## Table of formation energy and density for crystals that contain oxygen

Here we list 8 crystals that contain oxygen together with their formation energy and density. The values are results of r2SCAN+D3(BJ)-ATM calculations that we run in the unnamed plane-wave code.

```
crystal    structure  formation energy (eV/atom)  density (g/cm³)
MgZnO2          R-3m                     -2.2893             5.36
ZnAl2O4       spinel                     -2.9227             4.65
LaYO3          P-3m1                     -3.7659             6.15
SiGeSn2O8       Imm2                     -2.0574             6.28
SrTiO3        I4/mcm                     -3.5027             5.15
KNbO3           C2/m                     -2.6895             3.82
LaScAl2O6        R32                     -3.5331             5.44
YTaO4           P2_1                     -3.5126             7.85
```

The table places YTaO4 at one end of the density range, with 7.85 g/cm³, and KNbO3 at the other, with 3.82 g/cm³. The formation energy does not follow the density in any clear way here. MgZnO2 and LaScAl2O6 have nearly the same density (5.36 g/cm³ and 5.44 g/cm³), but clearly different formation energies (-2.2893 eV/atom and -3.5331 eV/atom).